## Computed density and lattice parameter a, crystals of space group P-43m that contain cadmium

For 8 crystals of space group P-43m that contain cadmium, the table gives the density and lattice parameter a as calculated with PBE in VASP 6.6.1. The column for mean atomic mass comes from the formula alone.

| crystal | density (g/cm³) | a (Å) | mean atomic mass (u) |
|---|---|---|---|
| InCdS3O4 | 4.125 | 5.3832 | 43.05 |
| Cd4S3 | 5.187 | 5.5924 | 77.97 |
| BeCd3O4 | 6.202 | 4.7886 | 51.28 |
| Cd4SeS3 | 4.803 | 5.9999 | 78.10 |
| Cd4Se3S | 5.161 | 6.1433 | 89.83 |
| Mg3CdTe4 | 4.139 | 6.5386 | 86.97 |
| Mg4Cd | 2.439 | 5.2437 | 41.93 |
| MgCd3S4 | 4.021 | 5.8699 | 61.22 |

Of all crystals in the table, Mg3CdTe4 has the largest lattice parameter a (6.5386 Å) and BeCd3O4 the smallest (4.7886 Å). Most crystals that have a higher mean atomic mass also show a larger lattice parameter a. The tendency does not hold for Cd4S3 and MgCd3S4. With 77.97 u against 61.22 u, Cd4S3 has the higher mean atomic mass, yet its lattice parameter a (5.5924 Å) is smaller than that of MgCd3S4 (5.8699 Å).